# Degree of spin polarisation near the Fermi level, maximum atomic spin moment, density and Fermi velocity of crystals that contain cobalt

We calculate the degree of spin polarisation near the Fermi level, maximum atomic spin moment, density and Fermi velocity of 9 crystals that contain cobalt with PBEsol in VASP, and the following table reports the results.

```
crystal,structure,degree of spin polarisation (%),max. spin moment of an atom (μB),density (g/cm³),mean Fermi velocity (×10⁵ m/s)
MnInCo,half-Heusler,67,3.4,7.28,2.220
CrCoTe2,P-3m1,8,3.2,7.95,2.864
MnCoSn2,Heusler,56,2.5,9.29,2.156
CoF3,ReO3 type,73,2.4,3.68,2.095
CoPdPt,P3m1,64,2.0,14.70,3.828
Co2PdPt,C2/m,69,1.9,13.50,3.155
Co2NiPt,P3m1,60,1.8,12.99,3.545
CoNi3,Cmmm,77,1.7,9.41,2.448
Co2NiGe,Heusler,57,0.9,9.48,2.230
```

CoPdPt shows the highest density in the table (14.70 g/cm³), while CoF3 shows the lowest (3.68 g/cm³). On the whole, the Fermi velocity grows with the density, although the trend admits exceptions. Co2NiGe and CrCoTe2 depart from the trend. With a density of 9.48 g/cm³, Co2NiGe exceeds CrCoTe2 (7.95 g/cm³), yet the Fermi velocity of Co2NiGe, 2.230 ×10⁵ m/s, is lower than that of CrCoTe2, 2.864 ×10⁵ m/s.